We calculated Poisson's ratio, lattice parameter a and Young's modulus for 13 crystals of space group F-43m that contain ruthenium. The method was PBEsol and the program was the unnamed code. The results are collected in the table below.

| crystal | Poisson's ratio | a (Å) | Young's modulus (GPa) |
|---|---|---|---|
| GaAgPtRu | 0.3942 | 6.1681 | 132 |
| TiCu4Ru | 0.3718 | 6.6588 | 150 |
| CrCoRuSi | 0.3624 | 5.7288 | 216 |
| TiAl2Ru | 0.3526 | 6.0963 | 152 |
| AlAgRhRu | 0.3518 | 6.1054 | 182 |
| TiTaRuW | 0.3465 | 6.2526 | 228 |
| Fe2RuSn | 0.3453 | 6.0507 | 185 |
| FeCoRuGe | 0.3409 | 5.8015 | 218 |
| NbRuMo2 | 0.3309 | 6.2626 | 270 |
| FeCoRuSi | 0.3199 | 5.7109 | 267 |
| TaRuWMo | 0.3145 | 6.2726 | 320 |
| MnCoRuSi | 0.3135 | 5.7231 | 286 |
| TaNbRuW | 0.3018 | 6.3279 | 313 |

The Poisson's ratio does not follow the lattice parameter a in any obvious way. Neither one rises or falls with the other across the table. Of all the crystals here, TiCu4Ru has the largest lattice parameter a, with 6.6588 Å. The smallest lattice parameter a is found for FeCoRuSi, with 5.7109 Å.